**Crystals of space group P3m1: calculated elastic constant C12, elastic constant C11 and minimum optical phonon frequency**

The following table reports calculated elastic constant C12, elastic constant C11 and minimum optical phonon frequency for 12 crystals of space group P3m1, obtained with PET-OMat-S in UPET.

```
crystal    C12 (GPa)  C11 (GPa)  min. optical phonon at Γ (cm⁻¹)
Cu5Pd4Sn3        110     177.75                               19
ZnBePbSe3         30      66.40                               23
EuGeP2            23      40.92                               28
Li3Cu5            68     117.52                               31
Al8P3N5           64     197.49                               42
Co5Ni2Cu         127     302.15                               53
FeCoPt           115     281.55                               69
NiPtGe           155     239.61                               71
InBAsN            57     200.17                               78
InCuAuSb          72     100.44                               79
CrWMo2N4         178     501.32                               85
ZrNbCN           141     446.42                              159
```

For the majority of entries, a crystal whose elastic constant C11 is higher than that of another also has a higher minimum optical phonon frequency. For Co5Ni2Cu and InCuAuSb the trend is reversed: Co5Ni2Cu has the higher elastic constant C11 of the two (302.15 GPa against 100.44 GPa), while its minimum optical phonon frequency is lower (53 cm⁻¹ against 79 cm⁻¹). Among the crystals considered, ZrNbCN has the highest minimum optical phonon frequency (159 cm⁻¹), whereas Cu5Pd4Sn3 has the lowest minimum optical phonon frequency (19 cm⁻¹).